Exercise: comparing density, volume per atom and formation energy across crystals of space group R3m that contain carbon

The table below lists the density, volume per atom and formation energy of 8 crystals of space group R3m that contain carbon, all calculated with PBEsol in VASP.

| crystal | density (g/cm³) | volume per atom (Å³) | formation energy (eV/atom) |
|---|---|---|---|
| Ti3VWC5 | 7.5 | 9.7 | -0.686 |
| TiRuCN | 7.4 | 9.8 | -0.491 |
| ZrVCN | 6.7 | 10.4 | -1.090 |
| Si7PbC8 | 4.6 | 11.2 | 0.062 |
| TiWMoC2 | 10.2 | 11.4 | -0.277 |
| Hf6TaC4N3 | 13.6 | 11.7 | -1.334 |
| LaYCF | 6.2 | 17.2 | -1.562 |
| GeSn5C2 | 6.6 | 21.7 | 0.515 |

The volume per atom ranges from 9.7 Å³ for Ti3VWC5 up to 21.7 Å³ for GeSn5C2. There is no obvious tendency linking volume per atom and density among these crystals.

To get the density, divide the mean atomic mass (in u) by the volume per atom (in Å³) and multiply by 1.6605. The result is in g/cm³. Look at Si7PbC8 next to TiWMoC2: a volume per atom of 11.2 Å³ against 11.4 Å³ is hardly a difference, but a density of 4.6 g/cm³ against 10.2 g/cm³ clearly is.